Using FLEUR and the PBE method, we computed the density of states near the Fermi level, degree of spin polarisation near the Fermi level and maximum atomic spin moment for 9 crystals that contain indium, and the table gathers them in one place. The atomic positions and cell shapes come from an earlier relaxation with PBEsol, a different method from the one used for the values themselves. Unlike the other columns, the mean atomic mass requires no calculation of the crystal. The formula alone fixes it.

| crystal | structure | DOS within 0.2 eV of the Fermi level (states/eV per atom) | degree of spin polarisation (%) | mean atomic mass (u) | max. spin moment of an atom (μB) |
|---|---|---|---|---|---|
| TmInAu2 | Heusler | 3.3 | 86.46 | 169.42 | 1.35 |
| InCoAu | P6_3/mmc | 1.0 | 49.48 | 123.57 | 0.80 |
| In6FeMo | C2/m | 0.6 | 44.66 | 105.09 | 2.49 |
| TmInFe2 | Heusler | 2.2 | 74.65 | 98.86 | 2.26 |
| In3Ni4Au | P-6m2 | 1.0 | 53.52 | 97.03 | 0.62 |
| In2Fe3 | R-3m | 0.8 | 46.45 | 79.43 | 2.08 |
| InCoNiCu | F-43m | 1.4 | 66.79 | 74.00 | 1.05 |
| AlInCo6N2 | P4/mmm | 0.7 | 21.43 | 52.34 | 0.81 |
| MnInO3 | P6_3/mmc | 0.2 | 8.77 | 43.55 | 3.24 |

- No crystal here exceeds TmInAu2 in degree of spin polarisation near the Fermi level, which reaches 86.46 %, and none falls below MnInO3, at 8.77 %.
- There is a general tendency in the table for a higher degree of spin polarisation near the Fermi level to go along with a higher density of states near the Fermi level.
- Compare In6FeMo and AlInCo6N2: the degree of spin polarisation near the Fermi level is higher for In6FeMo (44.66 %, against 21.43 %), while the density of states near the Fermi level is lower (0.6 states/eV per atom, against 0.7 states/eV per atom).